## The minimum direct gap and effective electron mass of crystals of space group Cm

The minimum direct gap and effective electron mass of 14 crystals of space group Cm are shown below. They were computed with VASP 6.6.1 at the r2SCAN level. The crystal structures had been relaxed with PBE before these calculations.

| crystal | minimum direct gap (eV) | electron mass (mₑ) |
|---|---|---|
| Lu3GaO6 | 3.5 | 0.42 |
| Y2GaInN4 | 1.3 | 0.16 |
| Al6PN5 | 1.1 | 0.28 |
| Mg2ScGa3O8 | 3.1 | 0.32 |
| MgGeO3 | 0.6 | 0.28 |
| YGaIn2N4 | 0.9 | 0.12 |
| ScBN2 | 1.0 | 1.01 |
| La2LuY3O9 | 4.2 | 1.19 |
| YScGa2N4 | 1.7 | 0.20 |
| Sn2Pb3SeS4 | 0.3 | 0.13 |
| Sc2SiGeO7 | 5.1 | 2.27 |
| ScInN2 | 1.9 | 0.52 |
| Mg3ZnSe4 | 2.6 | 0.20 |
| Ge2Sn2Te3Se | 0.6 | 0.20 |

Most crystals with a larger minimum direct gap also show a larger effective electron mass. Mg3ZnSe4 and ScBN2 are an exception. Mg3ZnSe4 has the larger minimum direct gap (2.6 eV against 1.0 eV). Yet its effective electron mass is smaller, at 0.20 mₑ against 1.01 mₑ. The minimum direct gap of Sc2SiGeO7 is 5.1 eV. This is the largest value in the table. The minimum direct gap of Sn2Pb3SeS4 is the smallest, at 0.3 eV.